**Mean nearest-neighbour distance, surface energy and density of states near the Fermi level of films that contain silicon**

Here we present mean nearest-neighbour distance, surface energy and density of states near the Fermi level for 8 films that contain silicon, all calculated with r2SCAN in the unnamed code.

```
crystal	crystal structure	film	mean nearest-neighbour distance (Å)	surface energy (J/m²)	DOS within 0.2 eV of the Fermi level (states/eV per atom)
NiSi2(111)	fluorite	18.7 Å	2.3115	1.1	0.3
BaPt4Si4(100)	I4/m	8.4 Å	2.4598	1.3	0.3
Ni2SiGe(100)	P2_1	13.7 Å	2.3345	0.6	0.4
NiPt3Si4(010)	P2_1/m	5.3 Å	2.3148	1.6	0.4
Zr2SiC(010)	Pmc2_1	10.1 Å	2.3475	2.1	0.4
Co2NiSi6(11-20)	P-3m1	5.7 Å	2.2785	1.9	0.5
VSi2(11-20)	P6_222	7.5 Å	2.4467	2.3	0.6
TiNiSi(001)	Pnma	13.9 Å	2.3807	2.8	0.6
```

Among these crystals, TiNiSi(001) has the highest surface energy (2.8 J/m²) and Ni2SiGe(100) the lowest (0.6 J/m²). Crystals with a higher density of states near the Fermi level tend to have a higher surface energy as well. The trend does not hold for Ni2SiGe(100) and BaPt4Si4(100). Although Ni2SiGe(100) has the higher density of states near the Fermi level (0.4 states/eV per atom versus 0.3 states/eV per atom), its surface energy of 0.6 J/m² is lower than the 1.3 J/m² of BaPt4Si4(100).